**Table of density, volume per atom and minimum direct gap for crystals that contain oxygen**

Using GPAW with r2SCAN, we computed density, volume per atom and minimum direct gap for 11 crystals that contain oxygen. The values follow.

```
crystal            density (g/cm³)  volume per atom (Å³)  minimum direct gap (eV)
LiAlO2 (P3m1)                  2.7                 10.06                      2.8
KBaGeO3F (P-6m2)               3.5                 21.40                      3.3
SrSnB2O6 (R-3)                 4.5                 11.91                      5.2
CsO (Immm)                     4.7                 26.40                      2.2
KLaTi2O6 (P4/mmm)              5.1                 11.98                      2.5
Ca2MgWO6 (Fm-3m)               5.4                 11.82                      3.3
LaYO3 (P3m1)                   6.1                 15.01                      4.9
Ba2CaWO6 (I4/m)                6.6                 14.92                      3.4
SrSn2PbO6 (P-6m2)              6.9                 15.10                      3.2
BaTi2PbO6 (P4mm)               7.0                 12.79                      2.6
SnO2 (P4_2/nmc)                7.3                 11.35                      2.0
```

The largest volume per atom belongs to CsO (26.40 Å³), the smallest to LiAlO2 (10.06 Å³). Sorting by the volume per atom gives no clear trend in the minimum direct gap. SrSnB2O6 and KLaTi2O6 have nearly the same volume per atom (11.91 Å³, 11.98 Å³) but clearly different minimum direct gaps (5.2 eV, 2.5 eV).